**Table of formation energy, density, bulk modulus and Young's modulus for crystals that contain carbon**

Here is what I got for 10 crystals that contain carbon. The table lists their formation energy, density, bulk modulus and Young's modulus, all calculated with MACE-MPA-0 in MACE 0.3.16.

```
crystal               formation energy (eV/atom)  density (g/cm³)  bulk modulus (GPa)  Young's modulus (GPa)
Ta3NbC4 (C2/c)                           −0.6178             12.6                 372                    525
HfTi2Nb3C5N (Cm)                         −0.8821              7.8                 289                    441
ZrHf4PC4 (R3m)                           −1.0523             10.8                 235                    364
Zr3C2N (P6_322)                          −1.0871              6.8                 224                    352
Zr3CN2 (P6_322)                          −1.4172              6.9                 219                    345
CrAlWC (P6_3mc)                          −0.1729              9.2                 210                    273
WSiC2 (Pmn2_1)                            0.1601              8.5                 182                    230
Nb3CS2 (P-3m1)                           −0.6681              6.8                 167                    180
Al5Ga5P2C6 (P3m1)                         0.1432              4.2                 128                    133
SiGePbC (I2_12_12_1)                      0.4588              6.9                  68                     58
```

Ranked by bulk modulus, the crystals come out in precisely the order they have when ranked by Young's modulus. Of all the entries, Ta3NbC4 comes out with the highest Young's modulus (525 GPa), while the lowest Young's modulus belongs to SiGePbC (58 GPa).